## Calculated Debye temperature, bulk modulus, estimated Vickers hardness and density of crystals of space group I-4

For 13 crystals of space group I-4, we report the Debye temperature, bulk modulus, estimated Vickers hardness and density as obtained from calculations with MACE-MPA-0, run in MACE.

```
crystal,elastic Debye temperature (K),bulk modulus (GPa),estimated Vickers hardness (GPa),density (g/cm³)
AlGa4As5,307.4,68.4,5.1,4.8
Ga4InP5,370.5,78.0,6.1,4.1
Si4GeC5,941.0,206.3,22.7,3.7
Si9Ge,516.7,84.3,7.2,2.6
AlGa4P5,407.1,83.2,6.3,3.7
InB4Sb4P,294.1,92.5,4.9,5.8
AlGa4N5,624.9,156.6,15.0,5.4
Ge5SnN8,535.8,171.3,11.9,5.7
Ga5SbP4,363.7,74.5,6.4,4.4
Al4SbAs2P,363.1,77.0,5.3,3.6
Ga4InSb4P,238.8,49.3,3.9,5.3
Al5SbP4,454.5,87.7,6.4,2.8
Ga4InN5,532.9,146.9,13.0,6.2
```

As a rule, though not without exceptions, the crystals whose estimated Vickers hardness is higher are also those whose Debye temperature is higher. One departure from this trend is Ga5SbP4: its estimated Vickers hardness of 6.4 GPa is higher than that of AlGa4P5 (6.3 GPa), yet its Debye temperature, 363.7 K, is lower than the 407.1 K of AlGa4P5.

Of all entries, Si4GeC5 has the highest Debye temperature, at 941.0 K, while Ga4InSb4P has the lowest Debye temperature, at 238.8 K. Splitting the table into the 3 crystals that contain germanium and all others gives mean Debye temperatures of 664.5 K and 395.7 K, respectively.